**Table of Poisson's ratio, elastic constant C44 and volume per atom for crystals of space group P4/mmm**

This report covers 10 crystals of space group P4/mmm. Their Poisson's ratio, elastic constant C44 and volume per atom were obtained from PET-OMat-S calculations carried out with UPET 0.3.1. Unlike the other columns, the mean atomic mass needs no calculation. It follows from the formula.

```
crystal	Poisson's ratio	mean atomic mass (u)	C44 (GPa)	volume per atom (Å³)
Sc3GaN4	0.2129	32.6	145.9	11.191
Al2NiRh	0.3132	53.9	111.0	12.814
Ba2NbFeO6	0.2394	51.9	92.7	13.985
Cu3Ru	0.3602	72.9	90.0	12.421
MnFe2PdPt2	0.3125	110.5	89.7	14.261
SrRuNO2	0.2969	46.9	77.9	12.426
Y2Ga8Cu	0.2845	72.6	36.0	18.958
CdPbSeS	0.2834	107.7	18.6	25.608
La2ZnPt	0.3859	134.6	9.7	25.927
Co2NiIrGe4	0.4660	82.4	1.0	13.294
```

The elastic constant C44 and the mean atomic mass broadly run against each other here. Where the elastic constant C44 is higher, the mean atomic mass is mostly lower. Compare Al2NiRh with SrRuNO2. Although Al2NiRh has a higher elastic constant C44 (111.0 GPa versus 77.9 GPa), its mean atomic mass is higher (53.9 u versus 46.9 u).

A further exception is MnFe2PdPt2 compared with Y2Ga8Cu: MnFe2PdPt2 has the higher elastic constant C44 (89.7 GPa against 36.0 GPa), yet its mean atomic mass is higher (110.5 u against 72.6 u). The elastic constant C44 spans the range from 1.0 GPa for Co2NiIrGe4 to 145.9 GPa for Sc3GaN4.